This screening covered 6 crystals that contain gallium. Their band gap, longitudinal speed of sound and bulk modulus were computed with r2SCAN in GPAW and are collected in the table.

\begin{tabular}{lrrr}
\hline
crystal & band gap (eV) & longitudinal speed of sound (km/s) & bulk modulus (GPa) \\
\hline
HfZn3AlGa2 (C2/m) & 0.00 & 4.730 & 90.04 \\
GaAs (NiAs type) & 0.00 & 4.182 & 82.29 \\
Ga2AsP (P-4m2) & 1.55 & 5.661 & 82.00 \\
GaIn2AsP2 (Imm2) & 0.97 & 4.993 & 70.95 \\
Ga2InSb3 (P3m1) & 0.00 & 3.939 & 49.00 \\
Al3GaH12 (R-3m) & 2.59 & 7.474 & 36.53 \\
\hline
\end{tabular}

On the whole, the larger the band gap, the higher the longitudinal speed of sound.